# Crystals that contain carbon: elastic constant C33, mean nearest-neighbour distance, shear modulus and Poisson's ratio

Below are 7 crystals that contain carbon with their elastic constant C33, mean nearest-neighbour distance, shear modulus and Poisson's ratio. The values come from SevenNet-l3i5 calculations in SevenNet.

```
crystal     structure  C33 (GPa)  mean nearest-neighbour distance (Å)  shear modulus (GPa)  Poisson's ratio
Al2Mo4CN        P-3m1        338                                 2.29                 57.4            0.354
TaMoC2          P-3m1        572                                 2.24                122.7            0.298
Ti2Ta5SiC6        R3m        358                                 2.23                113.9            0.297
HfVCN            P3m1        528                                 2.16                115.8            0.324
VWCN             P3m1        696                                 2.13                162.5            0.276
Nb2Al3C4     P6_3/mmc        304                                 2.06                 91.8            0.312
CrMoC            P3m1        380                                 2.04                 74.8            0.374
```

The highest Poisson's ratio belongs to CrMoC (0.374) and the lowest to VWCN (0.276). The shear modulus tends to fall as the Poisson's ratio rises. TaMoC2 and Ti2Ta5SiC6 go against this: TaMoC2 has the higher Poisson's ratio (0.298 against 0.297), yet its shear modulus is higher (122.7 GPa against 113.9 GPa).

Calculations of this sort leave open whether all these crystals can be made. Some have so far existed only on paper.